This table gives calculated values of band gap, effective electron mass and effective hole mass for 6 crystals that contain silver. The calculations were done with PBE+D3 in CP2K 2026.2. Before these calculations, the crystal structures were relaxed with a different method, PBEsol. The mean atomic mass in the table is not a result of the calculations. It follows directly from the chemical formula. It is worth remembering that not all of these crystals need to be makeable, and calculations of this kind cannot tell us which are. Some exist only on paper.

| crystal | structure | band gap (eV) | electron mass (mₑ) | hole mass (mₑ) | mean atomic mass (u) |
|---|---|---|---|---|---|
| CsAgPb2Br6 | P4/mmm | 0.74 | 0.53 | 0.342 | 113.5 |
| Na2LuAgI6 | Fm-3m | 2.03 | 0.38 | 0.458 | 109.0 |
| K2LuAgI6 | Fm-3m | 2.17 | 0.22 | 0.470 | 112.2 |
| NaLiAg6I8 | F-43m | 1.86 | 0.22 | 0.551 | 105.8 |
| Rb2LuAgI6 | Fm-3m | 2.18 | 0.22 | 0.476 | 121.5 |
| Cs2LuAgI6 | Fm-3m | 2.18 | 0.21 | 0.487 | 131.0 |

As a rule, crystals with a larger effective hole mass have a smaller effective electron mass, though there are exceptions. Compare NaLiAg6I8 with Cs2LuAgI6. Although NaLiAg6I8 has the larger effective hole mass of the two (0.551 mₑ and 0.487 mₑ), its effective electron mass of 0.22 mₑ is larger than the 0.21 mₑ of Cs2LuAgI6. Only one element differs along the series Na2LuAgI6 0.458 mₑ, K2LuAgI6 0.470 mₑ, Rb2LuAgI6 0.476 mₑ, Cs2LuAgI6 0.487 mₑ, each time taking the next element down the same group, and each step brings a rise in the effective hole mass.